**Calculated values of band gap and effective electron mass for crystals of space group Pm that contain selenium**

We calculated the band gap and effective electron mass of 10 crystals of space group Pm that contain selenium with PBE, using Quantum ESPRESSO, and collect the results in the table below. The mean atomic mass is determined by the composition and is therefore not an outcome of the calculations.

```
crystal         band gap (eV)  mean atomic mass (u)  electron mass (mₑ)
Ca4SeS3O12              3.983                    26               1.635
Ca4Se3SO12              3.886                    31               1.552
ScGaSb2Te5Se            0.454                   108               0.411
Ga4TeSeS2               1.024                    69               0.302
Mg2ZnCdSe4              1.480                    68               0.143
ZnCd3Se2S2              0.605                    78               0.090
Zn3Cd3Te2Se2S2          0.489                    84               0.080
MgZnCdHgSe4             0.509                    90               0.070
BeCd2HgSe4              0.436                    94               0.066
Cd5HgSe3S3              0.357                    91               0.048
```

Of all entries, the effective electron mass is largest for Ca4SeS3O12, at 1.635 mₑ, and smallest for Cd5HgSe3S3, at 0.048 mₑ. In general, the effective electron mass increases with the band gap, so that a larger band gap mostly goes along with a larger effective electron mass. Comparing ZnCd3Se2S2 and ScGaSb2Te5Se shows a deviation from this behaviour, since ZnCd3Se2S2 combines a larger band gap (0.605 eV against 0.454 eV) with an effective electron mass that is smaller (0.090 mₑ against 0.411 mₑ). For the 6 crystals that contain cadmium, we obtain a mean effective electron mass of 0.083 mₑ, while the rest average 0.975 mₑ. As is usual for PBE, the calculated band gaps are expected to be smaller than measured ones.